This page collects calculated density and volume per atom for 11 crystals that contain niobium. The calculations used SevenNet-0 as implemented in SevenNet 0.13.0.

```
crystal          structure  density (g/cm³)  volume per atom (Å³)
Nb3V3Ga2               R32             7.57                  15.7
NbCrO4                Imm2             3.10                  18.6
NbFeSb        half-Heusler             8.41                  17.8
La3Y3TaNbO14            P1             6.19                  14.4
TaNb                  Cmme            12.43                  18.3
NbW3Si7Ge             Imm2             8.87                  14.3
Nb2O5                 P2/m             4.37                  14.4
NbV2N3                 P-6             6.29                  10.4
Ca2NbSnO6           P4/mmm             4.77                  13.5
YNbO4                 C2/c             5.32                  12.8
HfNbMoC              P-6m2            10.03                  15.7
```

We see no clear link between the volume per atom and the density among these crystals. Density is the mean atomic mass divided by the volume per atom. With mass in u and volume in Å³, multiplying by 1.6605 gives g/cm³.

Calculations of this kind do not show whether all of these crystals can be made. Some exist only on paper.